Calculation record: mean nearest-neighbour distance and density of crystals of three elements

The following table holds the mean nearest-neighbour distance and density of 13 crystals of three elements. The values come from calculations in Quantum ESPRESSO with LDA. The mean atomic mass is taken from the formula, not calculated.

| crystal | mean atomic mass (u) | mean nearest-neighbour distance (Å) | density (g/cm³) |
|---|---|---|---|
| Ti2N2O (Cmc2_1) | 27.9 | 1.829 | 2.9 |
| Mo3Si5C8 (P3m1) | 32.8 | 1.901 | 5.0 |
| AlInO3 (C2/m) | 38.0 | 1.909 | 6.0 |
| RbMnF3 (cubic perovskite) | 39.5 | 2.231 | 4.7 |
| ZrMn4Al8 (I4/mmm) | 40.5 | 2.511 | 5.0 |
| Sc3In2N5 (Immm) | 43.5 | 2.219 | 6.3 |
| Ga3As2N (P3m1) | 62.2 | 2.182 | 5.7 |
| SrAg2Si2 (I4/mmm) | 71.9 | 2.604 | 6.3 |
| NbFeAs (half-Heusler) | 74.6 | 2.424 | 8.5 |
| Ga4InAs5 (R3m) | 76.8 | 2.442 | 5.5 |
| ZrNiSn (half-Heusler) | 89.5 | 2.604 | 8.2 |
| Co3Ni3Pt2 (P4mm) | 92.9 | 2.508 | 13.6 |
| GaInSb2 (Pmn2_1) | 107.0 | 2.658 | 5.8 |

The mean nearest-neighbour distance and the mean atomic mass tend to rise together: where the mean nearest-neighbour distance is larger, the mean atomic mass is mostly higher as well. Compared with NbFeAs, ZrMn4Al8 has a larger mean nearest-neighbour distance (2.511 Å against 2.424 Å) but a mean atomic mass that is lower (40.5 u against 74.6 u). This pair runs against the tendency. For ZrMn4Al8 and Co3Ni3Pt2, the mean nearest-neighbour distance nearly coincides (2.511 Å, 2.508 Å), while the mean atomic mass separates them (40.5 u, 92.9 u). The mean nearest-neighbour distance is largest for GaInSb2, at 2.658 Å, and smallest for Ti2N2O, at 1.829 Å.